### Table of band gaps for crystals that contain oxygen

The table below lists the band gaps of 15 crystals that contain oxygen, as I calculated them with HSE03 in VASP. I had relaxed the crystal structures with r2SCAN before these calculations. Unlike the other columns, the mean atomic mass comes from the formula, not from the calculations.

| crystal | structure | mean atomic mass (u) | band gap (eV) |
|---|---|---|---|
| Sr2ZrSnO6 | I4/m | 48 | 5.55 |
| CaTiO3 | cubic perovskite | 27 | 3.10 |
| Sr2ScTaO6 | P4/mmm | 50 | 2.36 |
| SrTiAl2O6 | P4/mmm | 29 | 1.03 |
| SrHfAl2O6 | P4/mmm | 42 | 3.26 |
| HfTiPb2O6 | Amm2 | 74 | 3.62 |
| Mg2ScTaO6 | P4/mmm | 37 | 2.19 |
| Bi2O3 | R-3c | 93 | 3.01 |
| MgZnO2 | R3m | 30 | 2.94 |
| Ba2ScTaO6 | P4/mmm | 60 | 2.10 |
| BaTiO3 | P6_3/mmc | 47 | 2.85 |
| InPO4 | I4_1/amd | 35 | 4.87 |
| Sc2PbB2O7 | R32 | 36 | 5.28 |
| NaSbO3 | cubic perovskite | 39 | 0.87 |
| Ca2ScTaO6 | P4/mmm | 40 | 2.99 |

The mean atomic mass and the band gap do not appear to be related in any clear way here. The band gap shows no steady trend as the changing element moves down its group (Mg2ScTaO6 2.19 eV, Ca2ScTaO6 2.99 eV, Sr2ScTaO6 2.36 eV, Ba2ScTaO6 2.10 eV).